Calculations with LDA in GPAW 26.7.0 supplied the lattice parameter a and formation energy shown here for 15 crystals of space group R32.

| crystal | a (Å) | formation energy (eV/atom) |
|---|---|---|
| LaYAl2O6 | 5.27 | -3.692 |
| LaLuAl2O6 | 5.26 | -3.637 |
| LaAl2InO6 | 5.23 | -3.088 |
| YGaO3 | 5.35 | -2.946 |
| AlGaO3 | 4.88 | -2.782 |
| LaYCo2O6 | 5.32 | -2.596 |
| BaCO3 | 5.30 | -2.469 |
| VW2N3 | 4.83 | -0.960 |
| Ni3S2 | 5.58 | -0.563 |
| Zr3Ti3Hg2 | 7.45 | -0.249 |
| Nb3V3Sn2 | 7.21 | -0.141 |
| Zr3Nb3Hg2 | 7.51 | -0.119 |
| Au5Sn | 5.05 | -0.074 |
| Au5Pd | 4.90 | -0.031 |
| Au5Sb | 5.18 | 0.024 |

In this set, knowing the formation energy of a crystal says little about its lattice parameter a. Crystals that contain oxygen, 7 in all, reach a mean formation energy of -3.030 eV/atom. The remaining ones come to -0.264 eV/atom.